Here we list mean nearest-neighbour distance, minimum direct gap and density for 9 crystals that contain sulfur. The calculations used LDA and were run in GPAW. Mean atomic mass comes from the chemical formula, not from the calculations.

| crystal | structure | mean nearest-neighbour distance (Å) | mean atomic mass (u) | minimum direct gap (eV) | density (g/cm³) |
|---|---|---|---|---|---|
| CaS | rock salt | 2.79 | 36.07 | 2.882 | 2.8 |
| AlPS4 | P-42c | 2.09 | 31.03 | 2.509 | 2.3 |
| RbBiS2 | R-3m | 2.92 | 89.64 | 1.587 | 5.5 |
| Sc2Zn2S5 | P-3m1 | 2.46 | 42.33 | 1.579 | 4.0 |
| Zn3CdS4 | P3m1 | 2.31 | 54.60 | 1.517 | 4.6 |
| AgBiS2 | R-3m | 2.71 | 95.24 | 1.034 | 7.7 |
| FeAsS | P2_1/c | 2.21 | 54.28 | 0.959 | 6.6 |
| IrSbS | Pmn2_1 | 2.43 | 115.35 | 0.869 | 10.3 |
| Li2CuAgS2 | P-6m2 | 2.49 | 41.57 | 0.184 | 4.6 |

Among these crystals, the minimum direct gap of CaS is largest, at 2.882 eV. The minimum direct gap of Li2CuAgS2 is smallest, at 0.184 eV. As a rule of thumb, a higher density comes with a smaller minimum direct gap in this table. Some crystals do not follow it. Compare AgBiS2 and Li2CuAgS2. AgBiS2 has the higher density, 7.7 g/cm³ against 4.6 g/cm³. But its minimum direct gap is larger, 1.034 eV against 0.184 eV.